## Calculated defect formation energy and outward shift of the neighbours of gallium vacancies

Here is what I got for 13 gallium vacancies. The table lists their defect formation energy and outward shift of the neighbours, all calculated with PBE in the unnamed code.

| crystal | crystal structure | defect | defect formation energy (eV) | mean outward shift of neighbours (Å) |
|---|---|---|---|---|
| Al4Ga4Sb5As3 | Cm | Ga vacancy (site 2 of 4), cell of 31 atoms | 2.36 | -0.224 |
| Ga2TeSe | – | Ga vacancy (next to 1 Ga and 3 Se), sheet, cell of 63 atoms | 2.44 | -0.598 |
| Ga3InAs4 | Amm2 | Ga vacancy (site 2 of 2), cell of 31 atoms | 3.16 | -0.183 |
| GaInAs2 | Amm2 | Ga vacancy (site 2 of 2), cell of 31 atoms | 3.17 | -0.192 |
| Al2GaP3 | Cm | Ga vacancy (site 2 of 2), cell of 23 atoms | 3.45 | 0.288 |
| Ga2AsP | C2 | Ga vacancy (next to 2 As and 2 P), cell of 35 atoms | 3.52 | -0.154 |
| Ga3As2P | I-4m2 | Ga vacancy (next to 2 As and 2 P), cell of 29 atoms | 3.64 | -0.198 |
| GaP | zinc blende | Ga vacancy, cell of 31 atoms | 4.37 | -0.095 |
| Al3Ga2InN6 | P3m1 | Ga vacancy (site 1 of 2), cell of 47 atoms | 6.73 | 0.192 |
| ScGaO3 | Cm | Ga vacancy (6-fold site), cell of 29 atoms | 8.22 | 0.361 |
| ScGa3O6 | Cm | Ga vacancy (site 1 of 3), cell of 29 atoms | 8.34 | 0.214 |
| Ga3InO6 | R3 | Ga vacancy (site 1 of 3), cell of 39 atoms | 8.37 | 0.228 |
| Sc3GaO6 | R-3 | Ga vacancy, cell of 39 atoms | 9.15 | 0.141 |

Crystals with a larger outward shift of the neighbours mostly have a higher defect formation energy as well, though not in every case. One case that doesn't fit is the Ga vacancy in Al2GaP3 compared with the Ga vacancy in Sc3GaO6. The outward shift of the neighbours of the Ga vacancy in Al2GaP3 is 0.288 Å and that of the Ga vacancy in Sc3GaO6 is 0.141 Å, but the defect formation energy of the Ga vacancy in Al2GaP3 (3.45 eV) is lower than the 9.15 eV of the Ga vacancy in Sc3GaO6.